**Table of change in volume per atom and distance to the site's neighbours for phosphorus-doped crystals that contain oxygen**

Here we report calculated change in volume per atom and distance to the site's neighbours for 15 phosphorus-doped crystals that contain oxygen. All values come from MACE-MPA-0 calculations run in MACE.

| crystal | crystal structure | defect | change in volume (%) | mean distance to neighbours (Å) |
|---|---|---|---|---|
| Bi2SeO2 | I4/mmm | P-doped, cell of 25 atoms | -0.890 | 3.567 |
| BiSeO | I4/mmm | P-doped, cell of 30 atoms | -0.813 | 2.259 |
| Zr3O | R-3c | P-doped, cell of 32 atoms | 1.820 | 2.489 |
| LaTaO4 | Cmc2_1 | P-doped, cell of 24 atoms | 2.362 | 2.370 |
| CuO | P4_2/mmc | P-doped, cell of 32 atoms | 2.530 | 2.148 |
| ZnCdO2 | R3m | P-doped, cell of 28 atoms | 2.808 | 2.384 |
| CoPdO2 | R-3m | P-doped, cell of 28 atoms | 3.271 | 2.149 |
| CuScO2 | P6_3/mmc | P-doped, cell of 32 atoms | 3.384 | 1.972 |
| In2O3 | R-3c | P-doped, cell of 30 atoms | 3.394 | 2.451 |
| RhIr3O8 | Cmmm | P-doped, cell of 24 atoms | 4.402 | 2.118 |
| SiO2 | rutile | P-doped, +1% biaxial strain in the (001) plane, cell of 24 atoms | 4.918 | 2.038 |
| BaWO4 | I4_1/a | P-doped, cell of 24 atoms | 5.080 | 2.258 |
| NbInO4 | P2/c | P-doped, cell of 24 atoms | 5.139 | 2.409 |
| LaGd3O6 | Pm | P-doped, cell of 30 atoms | 5.322 | 3.022 |
| ZrO2 | P4_2/nmc | P-doped, cell of 24 atoms | 5.969 | 2.457 |

P-doped ZrO2 has the largest change in volume per atom in the table, at 5.969 %, and P-doped Bi2SeO2 has the smallest change in volume per atom, at -0.890 %. Knowing the distance to the site's neighbours of a crystal in this set says little about its change in volume per atom. With a nearly equal distance to the site's neighbours (2.370 Å versus 2.409 Å), P-doped LaTaO4 and P-doped NbInO4 still have a markedly different change in volume per atom, 2.362 % versus 5.139 %.